Crystals that contain carbon: calculated band gap and effective hole mass

This table collects revPBE results for the band gap and effective hole mass of 6 crystals that contain carbon. I performed the calculations with VASP. Before these calculations, I relaxed the crystal structures with a different method, PBEsol. The column of mean atomic masses reflects only the composition given by each formula, not the calculations.

```
crystal	band gap (eV)	hole mass (mₑ)	mean atomic mass (u)
HfSi3C4 (P3m1)	0.902	2.2	38.85
ZrSiC2 (R3m)	1.027	0.8	35.83
SiC (P6_3mc)	1.773	0.6	20.05
Si8GeSnC10 (Pm)	1.156	0.6	26.81
Si2C3 (R3m)	0.304	0.6	18.44
ZrSi3C4 (P3m1)	0.778	2.1	27.94
```

In general, the effective hole mass is larger where the mean atomic mass is higher, although the trend is not strict. An exception: ZrSiC2 has a higher mean atomic mass than ZrSi3C4 (35.83 u against 27.94 u), yet its effective hole mass of 0.8 mₑ is smaller than the 2.1 mₑ of ZrSi3C4.

With revPBE, calculated band gaps generally come out below the measured ones.